For 10 crystals that contain gallium, the following table gives the density and Debye temperature. All values were calculated with PET-OMat-S, using UPET.

```
crystal      structure  density (g/cm³)  elastic Debye temperature (K)
LiGaS2           I-42d             2.86                          350.2
Al3GaIn4N8          Cm             5.61                          519.4
AlGaIn4P6           Pm             4.20                          330.3
GaB2SbAs2        I-4m2             5.41                          420.1
YAlGaN3             Cc             4.82                          535.2
Sc5ZrGaTe2        Amm2             5.23                          322.2
Al2GaP2N          Imm2             3.22                          540.5
Al3GaSb3As        Amm2             4.29                          284.2
Ga2InBi2P        I-4m2             6.29                          171.8
Al5GaSb3As3       P3m1             4.09                          308.9
```

- The Debye temperature ranges from 171.8 K for Ga2InBi2P to 540.5 K for Al2GaP2N.
- Ordering the crystals by density does not bring any evident order to their Debye temperature.
- The mean Debye temperature is 531.7 K for the 3 crystals that contain nitrogen and 312.5 K for the rest of the table.

It should be borne in mind that such calculations say nothing about whether each of these crystals can be prepared. Some are known only on paper.